Mean nearest-neighbour distance and density for crystals that contain oxygen

The following mean nearest-neighbour distance and density of 6 crystals that contain oxygen come from calculations I ran in Quantum ESPRESSO 7.5 with optB88-vdW. The mean atomic mass column comes from the formula alone, not from the calculations.

\begin{tabular}{lrrr}
\hline
crystal & mean atomic mass (u) & mean nearest-neighbour distance (Å) & density (g/cm³) \\
\hline
RbClO3 (R3m) & 33.8 & 1.83 & 3.287 \\
CuO (P4\_2/mmc) & 39.8 & 1.95 & 5.961 \\
RbBrO3 (R3m) & 42.7 & 1.98 & 3.980 \\
Ge3PbO8 (Cmmm) & 46.1 & 1.93 & 7.214 \\
RbIO3 (R3m) & 52.1 & 2.10 & 4.694 \\
Sn3PbO8 (Cmmm) & 57.6 & 2.09 & 7.425 \\
\hline
\end{tabular}

- The mean nearest-neighbour distance ranges from 1.83 Å for RbClO3 to 2.10 Å for RbIO3.
- I see a general tendency for mean nearest-neighbour distance and mean atomic mass to increase together.
- CuO goes against this. Its mean nearest-neighbour distance is larger than that of Ge3PbO8 (1.95 Å against 1.93 Å), yet its mean atomic mass is lower (39.8 u against 46.1 u).
- Replacing one element by the next in its group raises the mean nearest-neighbour distance at every step (RbClO3 1.83 Å, RbBrO3 1.98 Å, RbIO3 2.10 Å).